Calculated lattice parameter c and elastic constant C44 for crystals of space group R-3 that contain chlorine

The values in this table were calculated, not taken from elsewhere: lattice parameter c and elastic constant C44 for 6 crystals of space group R-3 that contain chlorine, from rVV10 runs in the unnamed code.

```
crystal,c (Å),C44 (GPa)
Cu2GeCl6,17.4541,4.99
Cu2SnCl6,17.8162,5.05
ZrCu2Cl6,17.8796,5.21
Au2ReCl6,17.3127,5.65
Na2ReCl6,16.8498,7.85
Li2ReCl6,17.1126,11.58
```

- ZrCu2Cl6 had the largest lattice parameter c in the table (17.8796 Å), and Na2ReCl6 had the smallest lattice parameter c (16.8498 Å).
- Crystals with a larger lattice parameter c mostly had a lower elastic constant C44.
- One exception was ZrCu2Cl6: its lattice parameter c was larger than that of Cu2GeCl6 (17.8796 Å against 17.4541 Å), yet its elastic constant C44 was higher (5.21 GPa against 4.99 GPa).
- For the 3 crystals that contain rhenium, the lattice parameter c averaged 17.0917 Å, compared with 17.7166 Å for the remaining ones.